For 8 point defects in crystals that contain aluminium, the maximum shift of a host atom and outward shift of the neighbours given here were obtained from PBEsol calculations carried out with VASP.

| crystal | crystal structure | defect | max. shift of a host atom (Å) | mean outward shift of neighbours (Å) |
|---|---|---|---|---|
| TiAl3 | C2/m | Ti-on-Al antisite (next to 7 Al and 5 Ti), cell of 24 atoms | 0.12 | 0.0 |
| Al5In3Sb8 | Pm | Al-on-Sb antisite (site 8 of 8), cell of 32 atoms | 0.17 | -0.1 |
| Al2PN | R-3m | P-on-Al antisite, cell of 28 atoms | 0.27 | 0.2 |
| Al3P2N | C222 | N-on-P antisite (site 1 of 3), cell of 24 atoms | 0.32 | -0.3 |
| Al3CoNiRh | Immm | Co vacancy (site 1 of 2), cell of 23 atoms | 0.09 | -0.1 |
| Sc2AlIn3N6 | Pm | N vacancy (next to 2 Al, 3 In and 1 Sc), cell of 23 atoms | 0.18 | 0.0 |
| Al2InBP4 | Cm | Al-on-B antisite, cell of 32 atoms | 0.30 | 0.2 |
| Al4CoNiRu2 | R-3m | Co-on-Al antisite (14-fold site), cell of 32 atoms | 0.03 | 0.0 |

The maximum shift of a host atom ranges from 0.03 Å for the Co-on-Al antisite in Al4CoNiRu2 up to 0.32 Å for the N-on-P antisite in Al3P2N. Across these entries, the maximum shift of a host atom does not follow the outward shift of the neighbours in any recognizable way. For the 3 crystals that contain phosphorus, the mean maximum shift of a host atom comes to 0.30 Å, and for the others to 0.12 Å.